Set out below are the density, band gap, volume per atom and Young's modulus of 10 crystals that contain sulfur. Every value was calculated with VASP, using r2SCAN+D4.

\begin{tabular}{lrrrrr}
\hline
crystal & structure & density (g/cm³) & band gap (eV) & volume per atom (Å³) & Young's modulus (GPa) \\
\hline
BeS & zinc blende & 2.382 & 3.6 & 14.3 & 170 \\
K4SeS & R-3m & 2.086 & 2.6 & 35.5 & 24 \\
CsKS & half-Heusler & 2.829 & 2.4 & 39.9 & 13 \\
GaS & R-3m & 3.883 & 2.1 & 21.8 & 56 \\
Mg3CdTe3S & Pmm2 & 4.084 & 2.0 & 30.5 & 41 \\
BiSbTe2S & R3m & 6.679 & 1.0 & 30.7 & 38 \\
CdS & rock salt & 5.970 & 0.7 & 20.1 & 97 \\
MgCdHg2Te3S & Pm & 6.197 & 0.4 & 31.9 & 37 \\
Se3S & Im-3m & 5.392 & 0.0 & 20.7 & 33 \\
CdHg3Te3S & Pmm2 & 7.203 & 0.0 & 32.5 & 36 \\
\hline
\end{tabular}

- At 170 GPa, the Young's modulus of BeS is the highest in the table, whereas that of CsKS, at 13 GPa, is the lowest.
- The Young's modulus and the volume per atom broadly move in opposite directions: where the one is higher, the other is usually smaller.
- Compare BiSbTe2S with Se3S: the Young's modulus is higher for BiSbTe2S (38 GPa, against 33 GPa), whereas the volume per atom is larger (30.7 Å³, against 20.7 Å³).

It should be borne in mind that such calculations say nothing about whether every one of these crystals can be synthesised. Some are purely hypothetical.